### Calculated electron affinity, ionisation energy and minimum direct gap for films with (001) faces

This file holds electron affinity, ionisation energy and minimum direct gap for 11 films with (001) faces. The values come from PBE0@PBE calculations run in GPAW. The crystal structures were relaxed with PBEsol before these calculations.

```
crystal,crystal structure,film,electron affinity (eV),ionisation energy (eV),minimum direct gap (eV)
SiO2(001),P4_32_12,9.1 Å,3.780,9.66,5.9
ZrGeO4(001),–,"10 Å, O at the surface",2.568,9.19,6.7
MgGeO3(001),C2/c,5.1 Å,2.783,8.13,5.5
Si5Se2O8(001),–,"9 Å, Se at the surface",3.289,7.62,4.4
AgAsO2(001),C2,18.9 Å,2.235,6.47,4.5
Mg2ZnO3(001),I4/mmm,19.0 Å,1.580,6.36,5.5
MgZnO2(001),I4_1/amd,4.3 Å,2.619,6.30,5.0
CsBSe3(001),P2_1/c,11.8 Å,2.332,5.65,3.3
Ba2PbO4(001),I4/mmm,19.9 Å,2.331,5.47,3.5
YN(001),–,"15 Å, Y at the surface",2.443,4.30,1.9
Al3In2N5(001),–,"10 Å, In at the surface",1.175,3.06,3.1
```

Among these crystals, the minimum direct gap of ZrGeO4(001) is largest, at 6.7 eV. The minimum direct gap of YN(001) is smallest, at 1.9 eV. Crystals with a higher ionisation energy mostly have a larger minimum direct gap as well. There are exceptions. One exception is Si5Se2O8(001). It has a higher ionisation energy than Mg2ZnO3(001) (7.62 eV against 6.36 eV), but its minimum direct gap is smaller (4.4 eV against 5.5 eV). Of the crystals listed, 8 contain oxygen. On average their minimum direct gap is 5.1 eV. The other crystals average 2.8 eV.